The numbers in this table are calculated, not measured: density of states near the Fermi level and Fermi velocity for 7 crystals of space group P6_3/mmc, from PBE runs in VASP. Mean atomic mass is worked out from the formula, not computed in the runs.

| crystal | mean atomic mass (u) | DOS within 0.2 eV of the Fermi level (states/eV per atom) | mean Fermi velocity (×10⁵ m/s) |
|---|---|---|---|
| Ag | 107.87 | 0.28 | 13.6 |
| Ge | 72.63 | 0.46 | 12.0 |
| NiSi | 43.39 | 0.50 | 6.8 |
| TlSe | 141.68 | 0.55 | 5.4 |
| K | 39.10 | 0.80 | 7.8 |
| WP | 107.41 | 0.97 | 4.0 |
| NiO | 37.35 | 1.11 | 2.2 |

Of all crystals in the table, NiO has the highest density of states near the Fermi level (1.11 states/eV per atom) and Ag the lowest density of states near the Fermi level (0.28 states/eV per atom). On the whole, crystals with a higher density of states near the Fermi level have a lower Fermi velocity, though not every pair follows this. Not every pair follows it. For K the density of states near the Fermi level is 0.80 states/eV per atom and for NiSi it is 0.50 states/eV per atom, but the Fermi velocity of K (7.8 ×10⁵ m/s) is higher than that of NiSi (6.8 ×10⁵ m/s).